# A comparison of maximum atomic spin moment, mean nearest-neighbour distance and density of states near the Fermi level among crystals that contain manganese

For each of 9 crystals that contain manganese, we calculated the maximum atomic spin moment, mean nearest-neighbour distance and density of states near the Fermi level with PBE, using Quantum ESPRESSO 7.5.

```
crystal      structure  max. spin moment of an atom (μB)  mean nearest-neighbour distance (Å)  DOS within 0.2 eV of the Fermi level (states/eV per atom)
Mn3Al            Fm-3m                             0.878                               2.4678                                                       1.39
MnCoNi3Pt3        P4mm                             3.453                               2.5800                                                       1.13
Mn2GaCoN        P4/mmm                             1.340                               2.0369                                                       0.85
Mn4PdPt           R-3m                             3.833                               2.5324                                                       0.83
MnFeNi6         P4/mmm                             3.348                               2.4996                                                       0.70
VMnN2             R-3m                             2.484                               2.0575                                                       0.69
Mn2Ni3Pd3N2       P4mm                             4.170                               2.1026                                                       0.66
MnAlGa2        Heusler                             3.626                               2.7761                                                       0.56
MnPt         CsCl type                             3.912                               2.7016                                                       0.55
```

Of all the crystals in the table, Mn3Al has the highest density of states near the Fermi level (1.39 states/eV per atom) and MnPt has the lowest density of states near the Fermi level (0.55 states/eV per atom). Where the density of states near the Fermi level is higher, the maximum atomic spin moment is usually smaller. Compare MnCoNi3Pt3 and VMnN2. The density of states near the Fermi level of MnCoNi3Pt3 (1.13 states/eV per atom) is higher than that of VMnN2 (0.69 states/eV per atom), but the maximum atomic spin moment of MnCoNi3Pt3 (3.453 μB) is larger than that of VMnN2 (2.484 μB).